# Crystals that contain indium: volume per atom, density and effective electron mass

Using VASP 6.6.1 with optPBE-vdW, the volume per atom, density and effective electron mass were calculated for 8 crystals that contain indium. The table shows the results.

| crystal | volume per atom (Å³) | density (g/cm³) | electron mass (mₑ) |
|---|---|---|---|
| GaIn3Te2S4 (Cm) | 31.195 | 4.2 | 0.223 |
| Sc2InCu3O6 (C2/m) | 13.582 | 5.0 | 0.739 |
| In2TeS2 (I4_1md) | 32.687 | 4.3 | 0.221 |
| LaInAu2O4 (C2/m) | 17.728 | 8.3 | 0.433 |
| ScIn2Cu3O6 (C2/m) | 13.996 | 5.5 | 0.600 |
| Ga3InTe2S4 (Cm) | 28.215 | 4.2 | 0.233 |
| Al5InAs6 (C222) | 24.639 | 3.9 | 0.087 |
| GaInTeS2 (Cc) | 29.709 | 4.2 | 0.230 |

In most cases, a crystal with a larger effective electron mass has a smaller volume per atom. Compare GaIn3Te2S4 with Al5InAs6. The effective electron mass of GaIn3Te2S4 is larger (0.223 mₑ against 0.087 mₑ), while its volume per atom is larger (31.195 Å³ against 24.639 Å³).

Of all the crystals listed, Sc2InCu3O6 has the largest effective electron mass (0.739 mₑ) and Al5InAs6 the smallest (0.087 mₑ). Averaged over the 3 crystals that contain oxygen, the effective electron mass is 0.591 mₑ, compared with 0.199 mₑ for the rest.